## Computed lattice parameter a, density and formation energy of crystals of space group P31m that contain tin

For 8 crystals of space group P31m that contain tin the lattice parameter a, density and formation energy were computed with LDA, using CP2K, and the results are listed below. The mean atomic mass column comes from the chemical formula alone, not from the calculations.

| crystal | a (Å) | mean atomic mass (u) | density (g/cm³) | formation energy (eV/atom) |
|---|---|---|---|---|
| Si2GeSn | 6.95 | 61.9 | 4.5 | 0.09 |
| GeSn2Pb3P6 | 6.70 | 93.1 | 5.5 | 0.10 |
| Ge2SnPb3P6 | 6.60 | 89.3 | 5.5 | 0.10 |
| GeSn5C6 | 5.97 | 61.5 | 7.0 | 0.77 |
| SiGe5Sn3C9 | 5.69 | 47.5 | 6.3 | 0.54 |
| Ge5SnC6 | 5.59 | 46.2 | 6.4 | 0.48 |
| Si5GeSn3C9 | 5.59 | 37.6 | 5.3 | 0.31 |
| Si5SnC6 | 5.41 | 27.6 | 4.2 | -0.04 |

Crystals with a higher formation energy tend to have a higher density as well, though this is a tendency rather than a strict rule. The trend does not hold everywhere. Si5GeSn3C9 has a higher formation energy than GeSn2Pb3P6 (0.31 eV/atom vs. 0.10 eV/atom), and still its density (5.3 g/cm³) is lower than that of GeSn2Pb3P6 (5.5 g/cm³). Averaged over the 5 entries that contain carbon, the formation energy is 0.41 eV/atom, compared with 0.10 eV/atom for the remaining ones.